# Selected crystals of four elements: calculated Young's modulus, density and bulk modulus

The 7 crystals of four elements below are listed with their Young's modulus, density and bulk modulus, computed by PET-MAD-S 1.6 in UPET.

```
crystal     structure  Young's modulus (GPa)  density (g/cm³)  bulk modulus (GPa)
AlGaSeO6      P-42_1m                  336.0              5.4                 220
InCuSn2P4         I-4                   85.0              4.8                  68
NaY2Zn8In        Pmm2                   72.2              6.2                  62
AlInSbP            Cm                   74.0              4.5                  57
Mg3Zn3Se5S         Cm                   58.5              4.0                  54
Cd2PbTe2Se         Cm                   31.5              6.3                  31
RbKSr2Cl6        Cmmm                   26.9              2.5                  23
```

No crystal in the table exceeds AlGaSeO6 in Young's modulus (336.0 GPa), and none falls below RbKSr2Cl6 (26.9 GPa). The table shows a broad positive relation between bulk modulus and Young's modulus: a higher bulk modulus usually accompanies a higher Young's modulus. The trend does not hold for NaY2Zn8In relative to AlInSbP: bulk modulus 62 GPa against 57 GPa, Young's modulus 72.2 GPa against 74.0 GPa. The crystal with the higher bulk modulus thus has the lower Young's modulus.

Such calculations leave open whether all of these crystals can be made. A part of them exists only on paper.